## Crystals that contain chlorine: calculated Poisson's ratio and Young's modulus

The following table gives calculated Poisson's ratio and Young's modulus for 8 crystals that contain chlorine. The calculations used PET-OMat-S+D3(BJ) and were carried out in UPET 0.3.1. Do not count the mean atomic mass among the computed results. It is fixed by the formula.

| crystal | structure | Poisson's ratio | Young's modulus (GPa) | mean atomic mass (u) |
|---|---|---|---|---|
| YTaBr2Cl6 | P1 | 0.311 | 12.5 | 64.24 |
| ScAgCl4 | P2/m | 0.320 | 16.5 | 49.10 |
| Bi4SeS3Cl4 | Pm | 0.336 | 24.6 | 96.07 |
| Bi2SeSCl2 | Pmc2_1 | 0.319 | 25.5 | 99.98 |
| MgCl2 | R-3m | 0.251 | 39.0 | 31.74 |
| ZrPCl | P3m1 | 0.239 | 53.4 | 52.55 |
| Sr3AsCl3 | Pm-3m | 0.235 | 55.8 | 63.45 |
| Ti4BrN4Cl3 | Fmm2 | 0.200 | 85.9 | 36.15 |

Sorting by Young's modulus and by Poisson's ratio gives broadly opposite orders, since crystals with a higher Young's modulus tend to have a lower Poisson's ratio. Bi4SeS3Cl4 and YTaBr2Cl6 go against this tendency. The Young's modulus of Bi4SeS3Cl4 (24.6 GPa) is higher than that of YTaBr2Cl6 (12.5 GPa), yet its Poisson's ratio (0.336) is higher than the Poisson's ratio of YTaBr2Cl6 (0.311). The highest Poisson's ratio in the table belongs to Bi4SeS3Cl4, and the lowest Poisson's ratio belongs to Ti4BrN4Cl3.